**Table of density, minimum direct gap and mean nearest-neighbour distance for crystals that contain aluminium**

Calculations with PBEsol+D3 in SIESTA 5.4.2 give the density, minimum direct gap and mean nearest-neighbour distance of the 18 crystals that contain aluminium shown in the table.

| crystal | density (g/cm³) | minimum direct gap (eV) | mean nearest-neighbour distance (Å) |
|---|---|---|---|
| KAlO2 (Fd-3m) | 2.538 | 3.0 | 2.130 |
| GaAlP2 (Cm) | 3.241 | 1.6 | 2.360 |
| Al2O3 (R3m) | 3.741 | 4.2 | 1.863 |
| Al2Ga2Se3S (P3m1) | 4.102 | 1.4 | 2.431 |
| ZnAl2Se4 (I-4) | 4.511 | 2.3 | 2.409 |
| Al5InSb6 (P31m) | 4.526 | 0.9 | 2.675 |
| AlIn4AsP4 (Cm) | 4.587 | 0.9 | 2.483 |
| Al2CdSe4 (I-4) | 4.591 | 2.1 | 2.444 |
| Al2Ga3As5 (R3m) | 4.635 | 0.9 | 2.456 |
| Al2InSb3 (P3m1) | 4.791 | 0.8 | 2.686 |
| GaAlSb2 (P3m1) | 4.888 | 0.2 | 2.655 |
| Ga3AlAs4 (P-43m) | 4.894 | 0.9 | 2.451 |
| Al2Ga3Sb5 (R3m) | 5.019 | 0.4 | 2.653 |
| AlCuO2 (R-3m) | 5.194 | 2.6 | 1.867 |
| AlGaIn2Sb4 (Pmm2) | 5.354 | 0.2 | 2.705 |
| AlTlAsP (R3m) | 5.660 | 0.3 | 2.439 |
| AlAgO2 (R-3m) | 6.368 | 2.9 | 1.960 |
| LaAlO3 (cubic perovskite) | 6.659 | 3.5 | 2.038 |

Crystals with a larger minimum direct gap generally have a smaller mean nearest-neighbour distance. The tendency does not hold for Al5InSb6 and AlTlAsP: the minimum direct gap of Al5InSb6 is larger (0.9 eV against 0.3 eV), while its mean nearest-neighbour distance is larger (2.675 Å against 2.439 Å).